**Poisson's ratio, transverse speed of sound and formation energy of crystals that contain hydrogen**

What follows are the calculated Poisson's ratio, transverse speed of sound and formation energy of 8 crystals that contain hydrogen. The method was LDA, and the program was Quantum ESPRESSO. The mean atomic mass comes from the formula alone, not from the calculations.

| crystal | mean atomic mass (u) | Poisson's ratio | transverse speed of sound (km/s) | formation energy (eV/atom) |
|---|---|---|---|---|
| SrIn2H2 (P-3m1) | 63.86 | 0.2105 | 2.3 | -0.4152 |
| BaHF (half-Heusler) | 52.45 | 0.2925 | 2.3 | -2.3507 |
| Li4HI3 (Pm-3m) | 51.18 | 0.2173 | 2.2 | -1.1005 |
| LaH2 (fluorite) | 46.98 | 0.2976 | 2.5 | -0.7683 |
| LiPbH3 (cubic perovskite) | 43.43 | 0.3164 | 1.7 | 0.0568 |
| BaLiH3 (cubic perovskite) | 29.46 | 0.1235 | 3.3 | -0.6796 |
| Li4H3I (Pm-3m) | 19.71 | 0.2055 | 3.1 | -0.4454 |
| LiSrH3 (cubic perovskite) | 19.52 | 0.1045 | 4.1 | -0.6880 |

There is a clear tendency here. The Poisson's ratio is usually lower when the transverse speed of sound is higher. LaH2 and Li4HI3 go against this tendency. LaH2 has the higher transverse speed of sound, 2.5 km/s against 2.2 km/s. Yet its Poisson's ratio is higher, 0.2976 against 0.2173. Among the crystals, 5 contain lithium. Their mean Poisson's ratio is 0.1934, compared with 0.2669 for the others. At the top of the Poisson's ratio scale sits LiPbH3, with 0.3164. At the bottom sits LiSrH3, with 0.1045.